### A survey of maximum atomic spin moments in crystals that contain magnesium

The table summarizes HSEsol results from the unnamed code for the maximum atomic spin moments of 6 crystals that contain magnesium. Before these calculations, all structures were relaxed with PBEsol. Unlike the other columns, the mean atomic mass comes from the formula alone rather than from the calculations.

| crystal | structure | mean atomic mass (u) | max. spin moment of an atom (μB) |
|---|---|---|---|
| MgCuO2 | P-6m2 | 30.0 | 0.77 |
| Mg2ZnCuO4 | Pm | 30.2 | 0.65 |
| MgCu3O4 | P4/mmm | 34.9 | 0.79 |
| MgCd2CoO4 | Cm | 46.5 | 2.44 |
| MgCoSn2O4 | Cm | 48.1 | 2.39 |
| MgCoHg2O4 | Cm | 68.6 | 2.44 |

Broadly, crystals with a higher mean atomic mass also tend to have a larger maximum atomic spin moment. Still, there are departures from the trend, such as Mg2ZnCuO4 and MgCuO2. Here Mg2ZnCuO4 has the higher mean atomic mass, at 30.2 u against 30.0 u, while its maximum atomic spin moment is smaller, at 0.65 μB against 0.77 μB. On average, the maximum atomic spin moment comes to 0.74 μB for the 3 crystals that contain copper and to 2.42 μB for the others.